Calculated mean nearest-neighbour distance and formation energy of crystals that contain bismuth

This table collects 11 crystals that contain bismuth together with their mean nearest-neighbour distance and formation energy. The values come from calculations with PBE+D3(BJ), run in CP2K 2026.2.

```
crystal      structure  mean nearest-neighbour distance (Å)  formation energy (eV/atom)
LaBi2             Cmce                                3.220                      −0.757
BiSb         NiAs type                                3.188                       0.083
Bi3Te2Se         P-3m1                                3.047                      −0.236
BiSb3Te4Se2         Cm                                2.979                      −0.181
BiSe             P-3m1                                2.945                      −0.338
CuAg5Bi2            Pm                                2.846                       0.105
LaBiSe2O        P4/nmm                                2.616                      −1.718
AlBiSe3            R3c                                2.606                      −0.516
Al2BiAs           P3m1                                2.545                      −0.056
Al3Ga2BiAs4        R3m                                2.489                      −0.259
InBBiAs            R3m                                2.302                       0.347
```

The formation energy does not follow the mean nearest-neighbour distance in any clear way for these crystals. Averaged over the 5 crystals that contain selenium, the formation energy is −0.598 eV/atom. Over all the others, it is −0.090 eV/atom. A similar mean nearest-neighbour distance does not mean a similar formation energy: LaBi2 and BiSb have 3.220 Å and 3.188 Å, but −0.757 eV/atom and 0.083 eV/atom. The formation energy runs from −1.718 eV/atom for LaBiSe2O up to 0.347 eV/atom for InBBiAs.